Below, 10 films that contain carbon are compared by their electron affinity, ionisation energy and minimum direct gap. Every entry is a calculated result, obtained with HSE06@PBE in GPAW 26.7.0. The structures were not relaxed at the level used here. They were relaxed beforehand with PBE.

| crystal | crystal structure | film | electron affinity (eV) | ionisation energy (eV) | minimum direct gap (eV) |
|---|---|---|---|---|---|
| MgC2(001) | I4/mmm | 5.6 Å | 3.2 | 7.735 | 4.760 |
| Cs2PdC2(11-20) | P-3m1 | 5.7 Å | 0.7 | 2.419 | 1.906 |
| SiC(10-10) | P6_3mc | 5.4 Å, H-capped | 1.5 | 5.727 | 4.209 |
| Al2CO(11-20) | P-6m2 | 5.2 Å | 2.8 | 5.396 | 3.376 |
| SnC(110) | zinc blende | 9.0 Å, H-capped | 2.5 | 4.967 | 2.479 |
| Si2CN4(100) | Aea2 | 8.3 Å | 2.4 | 7.386 | 5.113 |
| SiSnC2(11-20) | R3m | 5.0 Å | 4.4 | 5.199 | 0.786 |
| Al2TeC(11-20) | R3m | 5.5 Å | 3.9 | 4.829 | 0.934 |
| NaC(110) | I4_1/acd | 7.2 Å | 1.3 | 5.861 | 4.586 |
| HfC(110) | zinc blende | 7.1 Å | 2.7 | 3.731 | 1.056 |

The minimum direct gap ranges from 0.786 eV for SiSnC2(11-20) to 5.113 eV for Si2CN4(100). In general, the ionisation energy rises with the minimum direct gap, though not in every case. The tendency does not hold for Cs2PdC2(11-20) and SiSnC2(11-20): Cs2PdC2(11-20) has the larger minimum direct gap, 1.906 eV against 0.786 eV, but a lower ionisation energy, 2.419 eV against 5.199 eV.